Here we look at 17 crystals of space group C2/m. Their densities of states near the Fermi level were calculated with PBEsol, using VASP, and are given in the table. Unlike the other columns, the mean atomic mass is taken from the formula and not from the calculations.

\begin{tabular}{lrr}
\hline
crystal & mean atomic mass (u) & DOS within 0.2 eV of the Fermi level (states/eV per atom) \\
\hline
Y3Ga2Ir2Sb2 & 114.90 & 0.466 \\
Ti2VCrC4 & 30.84 & 0.455 \\
RhRu5 & 101.38 & 1.029 \\
In2Ag2Au3Sn3 & 139.24 & 0.365 \\
PdBi2 & 174.79 & 0.365 \\
Ni2Ir3 & 138.81 & 1.371 \\
Al3Ag & 47.20 & 0.324 \\
HfNb3N4 & 64.15 & 0.376 \\
Ga2Se3 & 75.27 & 0.090 \\
Au & 196.97 & 0.290 \\
MnCuB8 & 20.50 & 0.288 \\
Hf4TiC5 & 82.19 & 0.144 \\
SrLaPd4As4 & 95.19 & 0.380 \\
Zr2Cu & 82.00 & 1.000 \\
TiO & 31.93 & 0.393 \\
Ga3Ge & 70.45 & 0.410 \\
Zr6Al2CO & 62.93 & 0.635 \\
\hline
\end{tabular}

For these crystals, the mean atomic mass does not follow the density of states near the Fermi level in any obvious way.